## Crystals that contain lithium compared by bulk modulus and Young's modulus

This entry covers 9 crystals that contain lithium. Their bulk modulus and Young's modulus were calculated with MEAM, using LAMMPS 22 Jul 2025.

| crystal | structure | bulk modulus (GPa) | Young's modulus (GPa) |
|---|---|---|---|
| Li7Mg | Im-3m | 8.3 | 8 |
| Li3Mg | Fm-3m | 16.3 | 16 |
| Li5Mg3 | Cmmm | 17.1 | 27 |
| Li3Mg5 | Im-3m | 19.6 | 30 |
| LiMg | CsCl type | 20.9 | 35 |
| LiMg2 | P6_3/mmc | 25.1 | 25 |
| LiMg2 | P-62m | 26.3 | 28 |
| LiMg3 | Fm-3m | 29.7 | 36 |
| LiMg7 | Im-3m | 33.9 | 45 |

The bulk modulus and the Young's modulus tend to rise together. Some crystals do not follow this. Compare LiMg2 (P6_3/mmc) with Li3Mg5. The bulk modulus of LiMg2 (P6_3/mmc) is higher, at 25.1 GPa versus 19.6 GPa. Its Young's modulus, at 25 GPa versus 30 GPa, is lower all the same. One more exception comes from LiMg2 (P-62m) and LiMg. Although the bulk modulus of LiMg2 (P-62m) is higher at 26.3 GPa, compared with 20.9 GPa for LiMg, the Young's modulus of LiMg2 (P-62m) is lower at 28 GPa, compared with 35 GPa for LiMg. Of all entries, LiMg7 shows the highest Young's modulus (45 GPa). The lowest Young's modulus belongs to Li7Mg (8 GPa).